### Calculated density of states near the Fermi level and volume per atom of crystals of space group Immm

The density of states near the Fermi level and volume per atom of 14 crystals of space group Immm were calculated with r2SCAN. The program was the unnamed code. The results are in the table. The mean atomic mass does not come from the calculations. It is found from the formula alone.

| crystal | mean atomic mass (u) | DOS within 0.2 eV of the Fermi level (states/eV per atom) | volume per atom (Å³) |
|---|---|---|---|
| TaNbCoRu5 | 104.77 | 1.06 | 14.102 |
| NbPS | 51.98 | 0.47 | 16.346 |
| Ta2NbC3 | 81.81 | 0.30 | 11.156 |
| LiSi | 17.51 | 0.16 | 19.201 |
| Zr3CN2 | 52.28 | 0.28 | 12.401 |
| NiW2B2 | 89.60 | 0.29 | 10.232 |
| Zr2AlSi2 | 53.12 | 0.42 | 17.171 |
| Hf3CN2 | 95.92 | 0.24 | 11.897 |
| Ti3CN2 | 30.60 | 0.35 | 9.684 |
| Ti2VC3 | 30.45 | 0.32 | 9.680 |
| Cu4Pt | 89.85 | 0.34 | 12.340 |
| NiCu2 | 61.93 | 0.55 | 11.030 |
| Hf2AlSi2 | 88.03 | 0.39 | 16.587 |
| TaNb2P3 | 76.61 | 0.62 | 16.260 |

TaNbCoRu5 has the highest density of states near the Fermi level in the table, 1.06 states/eV per atom. The lowest density of states near the Fermi level belongs to LiSi, with 0.16 states/eV per atom. In this table, knowing the mean atomic mass does not tell us much about the density of states near the Fermi level. Take the 3 crystals that contain tantalum. Their density of states near the Fermi level is 0.66 states/eV per atom on average. The remaining crystals average 0.35 states/eV per atom.